**Comparing defect formation energy and density of states near the Fermi level among point defects in crystals that contain silicon**

In this example we consider 12 point defects in crystals that contain silicon. For each of them the defect formation energy and density of states near the Fermi level were calculated at the PBE level using VASP, and the results are collected in the following table.

```json
[
  {"crystal": "NiPt3Si3Ge", "crystal structure": "Pm", "defect": "Si-on-Ge antisite, cell of 32 atoms", "defect formation energy (eV)": -0.48, "DOS within 0.4 eV of the Fermi level (states/eV per atom)": 0.296},
  {"crystal": "CoNiSi4", "crystal structure": "R-3m", "defect": "Co-on-Ni antisite, cell of 48 atoms", "defect formation energy (eV)": -0.43, "DOS within 0.4 eV of the Fermi level (states/eV per atom)": 0.222},
  {"crystal": "Zr3Ti2Si3", "crystal structure": "P6_3/mcm", "defect": "Si interstitial, cell of 33 atoms", "defect formation energy (eV)": 0.37, "DOS within 0.4 eV of the Fermi level (states/eV per atom)": 0.594},
  {"crystal": "Ni3PtSi4", "crystal structure": "Pmc2_1", "defect": "Ni-on-Si antisite (site 3 of 4), cell of 32 atoms", "defect formation energy (eV)": 1.04, "DOS within 0.4 eV of the Fermi level (states/eV per atom)": 0.360},
  {"crystal": "WSiC2", "crystal structure": "P3m1", "defect": "Si-on-C antisite (next to 1 Si and 3 W), cell of 32 atoms", "defect formation energy (eV)": 1.49, "DOS within 0.4 eV of the Fermi level (states/eV per atom)": 0.276},
  {"crystal": "ZrTiSi4", "crystal structure": "F222", "defect": "C interstitial, cell of 37 atoms", "defect formation energy (eV)": 1.70, "DOS within 0.4 eV of the Fermi level (states/eV per atom)": 0.319},
  {"crystal": "TaNbMoSi6", "crystal structure": "P2", "defect": "Nb-on-Si antisite (next to 1 Mo, 3 Nb, 9 Si and 1 Ta), cell of 36 atoms", "defect formation energy (eV)": 1.86, "DOS within 0.4 eV of the Fermi level (states/eV per atom)": 0.320},
  {"crystal": "Ti3WSi4", "crystal structure": "Pmm2", "defect": "Si-on-Ti antisite (site 3 of 3), −0.5% biaxial strain in the (001) plane, cell of 32 atoms", "defect formation energy (eV)": 2.11, "DOS within 0.4 eV of the Fermi level (states/eV per atom)": 0.564},
  {"crystal": "SnGeSiC", "crystal structure": "P3m1", "defect": "Sn vacancy, cell of 35 atoms", "defect formation energy (eV)": 3.02, "DOS within 0.4 eV of the Fermi level (states/eV per atom)": 0.204},
  {"crystal": "Si3C", "crystal structure": "P3m1", "defect": "Si vacancy (site 1 of 9), cell of 35 atoms", "defect formation energy (eV)": 3.05, "DOS within 0.4 eV of the Fermi level (states/eV per atom)": 0.245},
  {"crystal": "LuMnCoSi2", "crystal structure": "I-4m2", "defect": "Co-on-Lu antisite, cell of 25 atoms", "defect formation energy (eV)": 3.70, "DOS within 0.4 eV of the Fermi level (states/eV per atom)": 0.785},
  {"crystal": "W3Si4Ge2", "crystal structure": "Fmm2", "defect": "Ge-on-W antisite (next to 2 Ge and 8 Si), cell of 27 atoms", "defect formation energy (eV)": 4.34, "DOS within 0.4 eV of the Fermi level (states/eV per atom)": 0.250}
]
```

Among these crystals, the density of states near the Fermi level is highest for the Co-on-Lu antisite in LuMnCoSi2 and lowest for the Sn vacancy in SnGeSiC, with values of 0.785 states/eV per atom and 0.204 states/eV per atom respectively. In this table, defect formation energy and density of states near the Fermi level show no clear relation to each other. Of the crystals in the table, 3 contain carbon. Their mean density of states near the Fermi level is 0.242 states/eV per atom, whereas the remaining crystals have a mean of 0.412 states/eV per atom.

We treat only neutral defects, and we compute their energies for atoms exchanged with the pure elements.